**Computed distance to the site's neighbours, change in volume per atom and substitution energy for lithium-doped crystals**

Calculated values of the distance to the site's neighbours, change in volume per atom and substitution energy for 10 lithium-doped crystals are summarized below. The calculations used PET-MAD-S 1.6 as implemented in UPET.

```
crystal   crystal structure                                                                defect  mean distance to neighbours (Å)  change in volume (%)  substitution energy (eV)
LaAu                   Cmcm   Li-doped, −0.5% biaxial strain in the (001) plane, cell of 24 atoms                            3.166                   0.1                      1.69
Sr2Cu3O5               Cmmm                                            Li-doped, cell of 40 atoms                            2.039                  -0.2                     -2.10
Mg3BiSb                P3m1  Li-doped, −0.8% biaxial strain in the (0001) plane, cell of 30 atoms                            3.145                  -0.2                     -0.36
Al3Ga2                 C2/m                                            Li-doped, cell of 40 atoms                            2.828                  -0.3                     -0.71
MgSc              CsCl type                                            Li-doped, cell of 32 atoms                            3.087                  -0.5                      0.46
Mg2Sc              P6_3/mmc                                            Li-doped, cell of 24 atoms                            3.222                  -0.6                      0.11
Mg3Sb2                P-3m1                                            Li-doped, cell of 30 atoms                            3.003                  -0.6                     -0.11
GeSb2Te4               R-3m                                            Li-doped, cell of 28 atoms                            2.929                  -0.9                     -1.49
Cu5AgSn2               Pmm2                                            Li-doped, cell of 32 atoms                            2.817                  -0.9                     -0.82
Al5AuW2              P4/mmm                                            Li-doped, cell of 32 atoms                            2.710                  -1.2                     -0.65
```

Of all entries, Li-doped Mg2Sc shows the largest distance to the site's neighbours and Li-doped Sr2Cu3O5 the smallest, at 3.222 Å and 2.039 Å respectively. In general, the distance to the site's neighbours is larger where the substitution energy is higher, with some exceptions. Compared with Li-doped GeSb2Te4, Li-doped Al5AuW2 has a higher substitution energy (-0.65 eV versus -1.49 eV) but a distance to the site's neighbours that is smaller (2.710 Å versus 2.929 Å), contrary to the general tendency. The 4 crystals that contain magnesium have a mean distance to the site's neighbours of 3.114 Å, the others one of 2.748 Å.

The energies of the defects, which are neutral, are calculated for exchange of atoms with the pure elements.